I ran PBE calculations in Elk for 10 crystals of two elements. The table gives their density of states near the Fermi level and Fermi velocity. The structures were not relaxed with the method used here. That step was done with LDA. The mean atomic mass is not a result of the calculations. It follows from the formula.

```
crystal             DOS within 0.2 eV of the Fermi level (states/eV per atom)  mean Fermi velocity (×10⁵ m/s)  mean atomic mass (u)
ZrGe (rock salt)                                                         0.24                           4.778                    82
Ag3Sn (P-6m2)                                                            0.26                          12.391                   111
MgIn3 (Cu3Au type)                                                       0.38                          13.132                    92
AlCo (CsCl type)                                                         0.39                           3.370                    43
ZrSi (Cmmm)                                                              0.45                           4.920                    60
ZrAs (rock salt)                                                         0.48                           7.502                    83
HfB (rock salt)                                                          0.52                           7.031                    95
WMo (Cmmm)                                                               0.52                           8.082                   140
VP (NiAs type)                                                           0.59                           2.619                    41
NbAs (rock salt)                                                         0.85                           5.501                    84
```

Fermi velocity and density of states near the Fermi level don't seem to be related here in any clear way. For density of states near the Fermi level, NbAs is at the top with 0.85 states/eV per atom. ZrGe is at the bottom with 0.24 states/eV per atom.